### A look at the density of states near the Fermi level and defect formation energy of point defects in crystals that contain titanium

For this comparison I took 21 point defects in crystals that contain titanium and calculated their density of states near the Fermi level and defect formation energy with PBE, using Quantum ESPRESSO 7.5.

\begin{tabular}{lrrrr}
\hline
crystal & crystal structure & defect & DOS within 0.4 eV of the Fermi level (states/eV per atom) & defect formation energy (eV) \\
\hline
Ti & hcp & Ti vacancy, cell of 35 atoms & 1.301 & 2.1 \\
Ti2Ag & I4/mmm & Ag-on-Ti antisite, cell of 27 atoms & 0.843 & 0.6 \\
Ti8Si7Ge & P2/m & Ge-on-Si antisite (site 2 of 5), cell of 32 atoms & 0.623 & 0.2 \\
Ti3TaSi2Ge2 & Pmmm & Ti-on-Ta antisite, cell of 32 atoms & 0.619 & -0.7 \\
ZrTi3Si3Ge & Pm & Si vacancy (site 2 of 3), cell of 31 atoms & 0.562 & 2.7 \\
TiNbRu2 & Heusler & Nb vacancy, cell of 31 atoms & 0.550 & 1.1 \\
Ti4AlInN2 & P-6m2 & Al interstitial, cell of 33 atoms & 0.513 & 2.5 \\
TiMoC & P3m1 & Mo interstitial, cell of 28 atoms & 0.467 & 5.7 \\
TiRu & CsCl type & Ru-on-Ti antisite, cell of 32 atoms & 0.460 & 4.2 \\
Ti4NbN5 & C2/m & N vacancy (next to 1 Nb and 5 Ti), cell of 29 atoms & 0.448 & 2.3 \\
Ti2AlN & P6\_3/mmc & H interstitial, cell of 33 atoms & 0.438 & 0.1 \\
TiMoN2 & P-3m1 & Ti-on-Mo antisite, +0.5\% biaxial strain in the (0001) plane, cell of 36 atoms & 0.435 & -1.9 \\
TiNb2MoN4 & P3m1 & Nb-on-Mo antisite, cell of 32 atoms & 0.410 & -1.6 \\
Ti3CN2 & P-3m1 & N-on-C antisite, cell of 24 atoms & 0.397 & -1.6 \\
Zr3TiN4 & Pm-3m & Zr vacancy, cell of 31 atoms & 0.383 & 3.4 \\
Hf2Ti2CN3 & R-3m & C vacancy, cell of 31 atoms & 0.365 & 1.9 \\
Hf3TiN4 & Pm-3m & H interstitial, cell of 33 atoms & 0.363 & 1.6 \\
ZrTiN2 & R-3m & O interstitial, cell of 29 atoms & 0.355 & 0.6 \\
HfTi2MoC4 & P2/m & Hf-on-Mo antisite, cell of 32 atoms & 0.320 & -1.6 \\
HfTiCN & P4/mmm & N vacancy, +0.5\% biaxial strain in the (001) plane, cell of 31 atoms & 0.303 & 3.4 \\
Hf2TiCN2 & P3m1 & N vacancy (site 4 of 4), cell of 35 atoms & 0.297 & 3.1 \\
\hline
\end{tabular}

The highest density of states near the Fermi level in the table belongs to the Ti vacancy in Ti, at 1.301 states/eV per atom, and the lowest to the N vacancy in Hf2TiCN2, at 0.297 states/eV per atom. The density of states near the Fermi level tells me little about the defect formation energy here. The two do not seem to be related in any clear way. The 12 crystals that contain nitrogen average 0.392 states/eV per atom in density of states near the Fermi level. The remaining ones average 0.638 states/eV per atom. These are neutral defects, with energies counted for atoms exchanged with the pure elements.